**Mean nearest-neighbour distance and lattice parameter c for a set of crystals with the rutile structure**

Using SIESTA and PW91, we calculated the mean nearest-neighbour distance and lattice parameter c of 10 crystals with the rutile structure, and the table that follows lists them for each crystal.

| crystal | mean nearest-neighbour distance (Å) | c (Å) |
|---|---|---|
| SiO2 | 1.782 | 2.7095 |
| PdO2 | 1.991 | 3.2149 |
| MgF2 | 2.028 | 3.1315 |
| CaF2 | 2.262 | 3.6031 |
| PbO2 | 2.235 | 3.5108 |
| MnF2 | 2.104 | 3.3619 |
| SnO2 | 2.112 | 3.2889 |
| GeO2 | 1.920 | 2.9487 |
| TaO2 | 2.023 | 2.8870 |
| WO2 | 1.985 | 2.7094 |

On the whole, the mean nearest-neighbour distance rises along with the lattice parameter c: where the lattice parameter c is larger, the mean nearest-neighbour distance is usually larger too. Contrary to this tendency, SiO2 has a larger lattice parameter c than WO2 (2.7095 Å against 2.7094 Å), while its mean nearest-neighbour distance is smaller (1.782 Å against 1.985 Å).